The table below gives elastic constant C11, electronic permittivity and elastic constant C44 for 6 crystals that contain silver. All values were obtained from PBEsol calculations carried out in VASP.

```
crystal             C11 (GPa)  electronic relative permittivity  C44 (GPa)
Cs2AgSbCl6 (Fm-3m)       49.8                               4.8       8.84
YAgS2 (P3m1)            116.6                               7.4       9.12
NbAg3S4 (P-43m)          66.3                               5.3       9.34
Sc2CuAgO4 (P-6m2)       213.2                               6.1      15.43
Cs2AlAgF6 (Fm-3m)        61.2                               2.6      19.30
Mg2AlAgS4 (I-42m)        81.9                               5.0      26.83
```

Among these crystals, YAgS2 has the highest electronic permittivity, 7.4, and Cs2AlAgF6 the lowest, 2.6. The elastic constant C11 and the electronic permittivity broadly rise together: a higher elastic constant C11 usually goes with a higher electronic permittivity. Compared with YAgS2, Sc2CuAgO4 has a higher elastic constant C11 (213.2 GPa versus 116.6 GPa) but an electronic permittivity that is lower (6.1 versus 7.4), contrary to the general tendency.